### Crystals that contain aluminium: band gaps

Calculations with PBE+rVV10L in VASP 6.6.1 were carried out for 13 crystals that contain aluminium. The table gives the resulting band gaps. Prior to these calculations, all structures had been relaxed using PBEsol. The mean atomic mass is derived from the formula alone and does not come from the calculations.

| crystal | band gap (eV) | mean atomic mass (u) |
|---|---|---|
| Sc2AlBi3 (P-6m2) | 0.0 | 124.0 |
| Sc2AlSb3 (P-6m2) | 0.0 | 80.4 |
| SrAl2CdSb (P3m1) | 0.0 | 75.2 |
| TiAl2Ru3 (P-3m1) | 0.0 | 67.5 |
| AlGa2As3 (Imm2) | 0.9 | 65.2 |
| Al2Ga3InAs4P2 (Cm) | 1.0 | 61.6 |
| LaLu2AlO6 (I4/m) | 2.0 | 61.2 |
| Al3InCu2 (Fmm2) | 0.0 | 53.8 |
| Al2GaInS5O (P1) | 1.4 | 41.5 |
| NbAlO4 (Pmn2_1) | 2.5 | 30.6 |
| ScAlO3 (I4/mcm) | 2.8 | 24.0 |
| Al2O3 (C2/m) | 4.6 | 20.4 |
| Al3Si6N11 (P4bm) | 1.2 | 20.2 |

For the 5 entries that contain oxygen, the band gap averages 2.7 eV. The remaining entries average 0.4 eV. In most cases, a crystal with a larger band gap has a lower mean atomic mass. AlGa2As3 and Al3InCu2 run against this tendency. AlGa2As3 has the larger band gap of the two (0.9 eV against 0.0 eV), yet its mean atomic mass is higher (65.2 u against 53.8 u).